### Comparing bulk modulus and elastic constant C13 across crystals that contain nickel

This table covers 17 crystals that contain nickel. For each one it gives the bulk modulus and elastic constant C13. We calculated these with PBEsol, using the unnamed code.

| crystal | bulk modulus (GPa) | C13 (GPa) |
|---|---|---|
| BaNiIr2 (R3m) | 109.14 | 18.3 |
| Ti2Al9Ni2Cu2 (P3m1) | 113.36 | 61.2 |
| Ni3Sn2Sb (P6/mmm) | 127.84 | 87.2 |
| LiNiO2 (R-3m) | 137.45 | 70.0 |
| AlNi2 (I4/mmm) | 188.65 | 178.1 |
| MnNiF6 (R-3) | 36.75 | 32.8 |
| FeCoNi (P3m1) | 204.95 | 117.3 |
| Fe5Ni4Pt (P4/mmm) | 219.84 | 167.4 |
| SrNiGe3 (I4mm) | 85.17 | 59.0 |
| NiAuSn (I4/mmm) | 129.84 | 109.6 |
| CoNi2W2Si4 (P3m1) | 200.49 | 149.8 |
| NiPd2IrGe2 (P4/nmm) | 188.95 | 151.8 |
| MgNiO3 (R-3) | 178.50 | 113.2 |
| ZrNi2Sn (P6_3/mmc) | 162.11 | 103.4 |
| NiTe (NiAs type) | 118.71 | 82.3 |
| AlNiRh (P3m1) | 198.33 | 113.7 |
| NbAl5Ni4 (P4/mmm) | 169.34 | 142.9 |

Crystals with a higher elastic constant C13 mostly have a higher bulk modulus as well. This is a trend, not a strict rule. AlNi2 does not fit the trend when compared with FeCoNi. It has the higher elastic constant C13 of the two (178.1 GPa and 117.3 GPa). However, its bulk modulus is lower (188.65 GPa and 204.95 GPa). Of all the crystals, Fe5Ni4Pt has the highest bulk modulus (219.84 GPa). MnNiF6 has the lowest bulk modulus (36.75 GPa).